This section reports calculated longitudinal speed of sound, elastic constant C13 and density for 11 crystals of space group I4mm. All values come from MACE-MPA-0 calculations carried out in MACE.

| crystal | longitudinal speed of sound (km/s) | C13 (GPa) | density (g/cm³) |
|---|---|---|---|
| Ca4SnAs | 4.5 | 21.8 | 3.232 |
| BaSr3Sb2O | 3.8 | 20.7 | 4.868 |
| YScInN3 | 6.7 | 101.4 | 6.079 |
| TiNb2CN2 | 8.2 | 149.0 | 7.114 |
| HfCrAlN3 | 6.8 | 166.7 | 8.360 |
| LaInRh2Sb | 3.5 | 69.2 | 8.540 |
| NiCu3Ru | 5.1 | 140.3 | 9.553 |
| TiTaCu2Ag | 4.1 | 106.0 | 10.051 |
| CoNiRu | 6.2 | 170.2 | 10.072 |
| Hf2TiCN2 | 6.9 | 152.1 | 10.926 |
| Hf3TiCN3 | 6.7 | 147.6 | 11.664 |

The highest longitudinal speed of sound in the table belongs to TiNb2CN2 (8.2 km/s). The lowest longitudinal speed of sound belongs to LaInRh2Sb (3.5 km/s). Taken as a whole, the table suggests that a higher elastic constant C13 usually accompanies a higher longitudinal speed of sound. An exception is TiNb2CN2 compared with CoNiRu: although the longitudinal speed of sound of TiNb2CN2 is higher (8.2 km/s against 6.2 km/s), its elastic constant C13 is lower (149.0 GPa against 170.2 GPa). In the same way, although the longitudinal speed of sound of YScInN3 (6.7 km/s) is higher than that of NiCu3Ru (5.1 km/s), the elastic constant C13 of YScInN3 (101.4 GPa) is lower than that of NiCu3Ru (140.3 GPa). Among the crystals that contain nitrogen, 5 in all, the mean longitudinal speed of sound comes to 7.1 km/s, whereas the other entries give a mean of 4.5 km/s. YScInN3 and HfCrAlN3 are practically level in longitudinal speed of sound, with 6.7 km/s and 6.8 km/s, yet their elastic constant C13 differs clearly, being 101.4 GPa for the former and 166.7 GPa for the latter.